The following table collects the calculated bulk modulus, Poisson's ratio and longitudinal speed of sound of 13 crystals that contain strontium. The calculations were carried out in GPAW at the PBE level.

| crystal | structure | bulk modulus (GPa) | Poisson's ratio | longitudinal speed of sound (km/s) |
|---|---|---|---|---|
| SrB6 | Pm-3m | 147.71 | 0.20 | 9.290 |
| Sr2ZrTiO6 | Fm-3m | 162.01 | 0.25 | 7.512 |
| SrTi2SnO6 | Fm-3m | 173.16 | 0.26 | 7.490 |
| SrNbO3 | cubic perovskite | 174.02 | 0.29 | 7.105 |
| Sr2Ta2O7 | Fd-3m | 151.77 | 0.24 | 6.341 |
| Sr2CaO3 | P-3m1 | 89.88 | 0.23 | 6.155 |
| Sr2HfPbO6 | Fm-3m | 137.55 | 0.28 | 5.640 |
| SrS | rock salt | 48.87 | 0.23 | 5.076 |
| BaSr3S4 | Pm-3m | 46.83 | 0.24 | 4.816 |
| Sr4As2O | I4/mmm | 46.59 | 0.22 | 4.522 |
| K5SrCaP3 | I-4m2 | 20.75 | 0.25 | 4.247 |
| CsSrF3 | cubic perovskite | 38.76 | 0.29 | 3.972 |
| SrPb3Te4 | Pm-3m | 37.12 | 0.26 | 3.040 |

The longitudinal speed of sound and the bulk modulus tend to rise together across the table. Of SrB6 and SrNbO3, it is SrB6 that has the higher longitudinal speed of sound (9.290 km/s, against 7.105 km/s for SrNbO3). Its bulk modulus, however, is lower: 147.71 GPa against 174.02 GPa. The 7 crystals that contain oxygen have a mean bulk modulus of 133.57 GPa. For the remaining crystals the mean is 56.67 GPa.

It should be kept in mind that these calculations say nothing about whether all of the crystals can be made. Several of them exist only on paper.